For 11 crystals of space group P4mm that contain germanium we calculated the elastic constant C13 and Poisson's ratio with PET-OMat-S, running UPET, and the results are summarised below.

| crystal | C13 (GPa) | Poisson's ratio |
|---|---|---|
| TaMoSi3Ge | 84 | 0.20 |
| NbWSi3Ge | 95 | 0.21 |
| Hf2V2SiGe | 95 | 0.33 |
| W2Mo2Si7Ge | 98 | 0.19 |
| CoPd3Si2Ge2 | 110 | 0.34 |
| PdPtSiGe | 114 | 0.36 |
| Co2NiPtSi2Ge2 | 126 | 0.35 |
| Ni2Pd2SiGe | 128 | 0.36 |
| PtIrSiGe | 137 | 0.38 |
| TaIrRuGe | 163 | 0.35 |
| NiIrRuGe | 197 | 0.37 |

At the top end, NiIrRuGe reaches an elastic constant C13 of 197 GPa, and at the bottom end TaMoSi3Ge has 84 GPa. The elastic constant C13 generally follows the Poisson's ratio: where one is higher, the other is usually higher. The tendency does not hold for PdPtSiGe against TaIrRuGe: the Poisson's ratio is higher for PdPtSiGe (0.36 against 0.35), whereas its elastic constant C13 is lower (114 GPa against 163 GPa). The 3 crystals that contain iridium have a mean elastic constant C13 of 166 GPa, against 106 GPa for the rest.

Bear in mind that some of these crystals exist only on paper, and calculations of this kind do not tell us which can be made.